The table below lists the elastic constants C13 of 7 crystals of three elements, calculated with PET-OMat-S in UPET. The mean atomic mass follows from the chemical formula, so it does not depend on the calculations.

| crystal | structure | mean atomic mass (u) | C13 (GPa) |
|---|---|---|---|
| KCoO4 | I4_1/a | 27.00 | 13.4 |
| LiYS2 | I-42d | 39.99 | 28.8 |
| Ga2FeS4 | P-42m | 46.22 | 34.6 |
| LaScH4 | R-3m | 31.32 | 40.5 |
| Si4Ge5Sn | I-4m2 | 59.42 | 43.2 |
| MgNi4Ge | P-6m2 | 55.28 | 69.3 |
| Pd4Si3Ge | R3 | 72.82 | 113.2 |

With 113.2 GPa, the elastic constant C13 of Pd4Si3Ge is the highest in the table. That of KCoO4, 13.4 GPa, is the lowest. The mean atomic mass and the elastic constant C13 tend to rise together: where the mean atomic mass is higher, the elastic constant C13 is mostly higher too. The comparison of LiYS2 with LaScH4 departs from the trend: the mean atomic mass is 39.99 u for LiYS2 and 31.32 u for LaScH4, but the elastic constant C13 is 28.8 GPa and 40.5 GPa, so LiYS2 has the lower value. Of the crystals in the table, 3 contain germanium. Their mean elastic constant C13 is 75.2 GPa, against 29.3 GPa for the others.